The maximum atomic spin moment and gap between filled and empty levels of hydrogen interstitials as calculated

Below are 10 hydrogen interstitials with their maximum atomic spin moment and gap between filled and empty levels. All values are calculated, with HSE06@PBE in GPAW. The structures used here were relaxed beforehand with PBEsol.

```
crystal	crystal structure	defect	max. spin moment of an atom (μB)	gap between filled and empty levels (eV)
ZnSe	wurtzite	H interstitial, cell of 37 atoms	0.2	1.276
RbH	rock salt	H interstitial, cell of 33 atoms	0.0	0.996
MgF2	P4_2/mnm	H interstitial, cell of 25 atoms	0.3	4.025
Li2S	antifluorite	H interstitial, cell of 49 atoms	0.2	1.904
NaF	rock salt	H interstitial, cell of 33 atoms	0.3	4.211
LaYH2O4	Pm	H interstitial, cell of 33 atoms	0.2	2.415
Al2PbS4	Cccm	H interstitial, cell of 29 atoms	0.1	0.735
AlN	wurtzite	H interstitial, cell of 49 atoms	0.2	2.172
BN	wurtzite	H interstitial, cell of 37 atoms	0.2	2.563
ZnS	P4_2/mnm	H interstitial, cell of 33 atoms	0.2	1.311
```

The maximum atomic spin moment tends to grow with the gap between filled and empty levels, with some exceptions. I note the H interstitial in RbH and the H interstitial in Al2PbS4 as one departure from the rule. The gap between filled and empty levels of the H interstitial in RbH (0.996 eV) is larger than that of the H interstitial in Al2PbS4 (0.735 eV), and still its maximum atomic spin moment, 0.0 μB, is smaller than 0.1 μB.